# Table of shear modulus, volume per atom and band gap for crystals of space group Pm

The table lists 7 crystals of space group Pm with their shear modulus, volume per atom and band gap. All values were calculated with rev-vdW-DF2 in CP2K.

| crystal | shear modulus (GPa) | volume per atom (Å³) | band gap (eV) |
|---|---|---|---|
| Ge2SeS | 25.65 | 22.70 | 0.31 |
| Si3Sn4C | 22.22 | 23.04 | 0.00 |
| Ge2Sn2TeSe3 | 15.74 | 28.19 | 0.36 |
| CsSrBr2Cl | 9.23 | 40.25 | 4.21 |
| TaSnSe2S2 | 19.38 | 24.39 | 0.00 |
| Ge4TeSe2S | 15.78 | 25.14 | 0.72 |
| Ge4Se3S | 18.54 | 23.66 | 0.87 |

Crystals with a larger volume per atom tend to have a lower shear modulus. The rule is not strict. Compare TaSnSe2S2 and Ge4Se3S. The volume per atom of TaSnSe2S2 is larger, at 24.39 Å³ against 23.66 Å³. Yet its shear modulus is higher: 19.38 GPa against 18.54 GPa.